The table below gives the volume per atom and formation energy of 17 crystals of three elements, as calculated with LDA in CP2K. The values of mean atomic mass are taken from the formula of each crystal and were not calculated.

| crystal | structure | volume per atom (Å³) | formation energy (eV/atom) | mean atomic mass (u) |
|---|---|---|---|---|
| GaIn2As3 | Imm2 | 25.7 | -0.240 | 87.4 |
| Cd3Se2S | P3m1 | 26.5 | -0.570 | 87.9 |
| MoTeSe | P3m1 | 22.1 | -0.414 | 100.8 |
| Zn3Cd2S5 | R3m | 20.8 | -0.799 | 58.1 |
| Hg3Se2S | Imm2 | 27.0 | -0.224 | 132.0 |
| Ga2PN | Amm2 | 17.2 | 0.025 | 46.1 |
| TiSi2O6 | C222 | 15.2 | -3.051 | 22.2 |
| MgSnAs2 | P3m1 | 26.9 | -0.211 | 73.2 |
| Zn3CdO4 | Amm2 | 13.1 | -1.444 | 46.6 |
| Si2Ge3Sn | Cm | 22.6 | 0.071 | 65.5 |
| BiSbTe2 | P3m1 | 32.1 | -0.137 | 146.5 |
| Zr2SiPb | Pmn2_1 | 20.1 | -0.539 | 104.4 |
| Mg6ZnSn | P4/mmm | 20.8 | -0.044 | 41.2 |
| Si4PbC5 | I-4 | 11.2 | 0.120 | 38.0 |
| Mg2FeH6 | Fm-3m | 7.0 | -0.384 | 12.3 |
| Ge2TeSe | R-3m | 23.2 | -0.127 | 88.0 |
| Ga5InN6 | P3m1 | 11.9 | -0.664 | 45.6 |

- The largest volume per atom in the table belongs to BiSbTe2 (32.1 Å³). The smallest is that of Mg2FeH6 (7.0 Å³).
- Taken as a whole, the table shows a higher mean atomic mass for crystals whose volume per atom is larger.
- The tendency does not hold for MgSnAs2 and Zr2SiPb. With a volume per atom of 26.9 Å³, MgSnAs2 lies above Zr2SiPb at 20.1 Å³, yet the mean atomic mass of MgSnAs2 is lower, with 73.2 u against 104.4 u.
- The mean volume per atom is 25.8 Å³ for the 3 crystals that contain tellurium, as against 19.0 Å³ for the rest of the table.